Elastic constant C44, Debye temperature and formation energy for a set of crystals of two elements

Table 1 lists the elastic constant C44, Debye temperature and formation energy of 12 crystals of two elements, calculated at the SevenNet-l3i5 level with SevenNet.

| crystal | C44 (GPa) | elastic Debye temperature (K) | formation energy (eV/atom) |
|---|---|---|---|
| TaO2 (Pa-3) | 17.10 | 232 | -2.355 |
| HfN (rock salt) | 91.47 | 430 | -1.791 |
| SnO2 (Fd-3m) | 63.12 | 394 | -1.447 |
| NbIr3 (Cu3Au type) | 126.28 | 328 | -0.577 |
| VIr3 (Cu3Au type) | 204.94 | 396 | -0.456 |
| Ca2Si (antifluorite) | 15.38 | 329 | -0.434 |
| SnSe2 (Fd-3m) | 15.70 | 170 | -0.336 |
| Pt3Pb (Cu3Au type) | 42.26 | 186 | -0.102 |
| BAs (zinc blende) | 68.22 | 467 | -0.033 |
| GeSn (zinc blende) | 16.56 | 184 | 0.007 |
| Co12W (Im-3) | 16.49 | 264 | 0.071 |
| Ni3Os (I4/mmm) | 144.58 | 414 | 0.104 |

Of all entries, Ni3Os has the highest formation energy (0.104 eV/atom) and TaO2 the lowest (-2.355 eV/atom). Within this set, the formation energy shows no evident dependence on the elastic constant C44.